Below you find the shear modulus and elastic constant C11 of 12 crystals that contain gallium. None of these values were measured. They were calculated with PBEsol in the unnamed plane-wave code.

```
crystal	structure	shear modulus (GPa)	C11 (GPa)
GaAuPdSn	P3m1	15	113.52
Ga3Sb2As	I-4m2	34	106.85
Sc4GaPt3	R-3m	39	200.59
CaZn3Ga	I4mm	27	96.39
Mg2GaCuSe4	I-42m	20	72.10
AlGaSbP	R3m	38	124.12
AlGaInP3	P6_3mc	41	136.12
GaAg2BS4	I-4	23	115.38
GaInSbAs	R3m	28	97.11
Al2GaCo3	P4/mmm	109	291.72
GaIn2Sb2P	I-4m2	27	92.17
GaAlAs2	P4/mmm	23	122.32
```

Now compare the shear modulus with the elastic constant C11. Crystals with a higher shear modulus mostly have a higher elastic constant C11 as well. This is a tendency, not a strict rule. Here is one exception. The shear modulus of GaIn2Sb2P is 27 GPa, and that of GaAuPdSn is 15 GPa. So GaIn2Sb2P has the higher shear modulus. But the elastic constant C11 of GaIn2Sb2P is lower: 92.17 GPa, compared with 113.52 GPa for GaAuPdSn. Here is one more case that does not follow the tendency. It concerns GaInSbAs and GaAlAs2. GaInSbAs has a higher shear modulus than GaAlAs2 (28 GPa and 23 GPa). But GaInSbAs has a lower elastic constant C11 (97.11 GPa and 122.32 GPa). Take the 4 crystals that contain aluminium. Their shear modulus averages 53 GPa. The other crystals average 27 GPa. Let us start with the shear modulus. Al2GaCo3 has the highest shear modulus in the table, at 109 GPa. GaAuPdSn has the lowest, at 15 GPa.

Keep one limit in mind. These calculations do not show whether all of these crystals can be made. Some are known only on paper.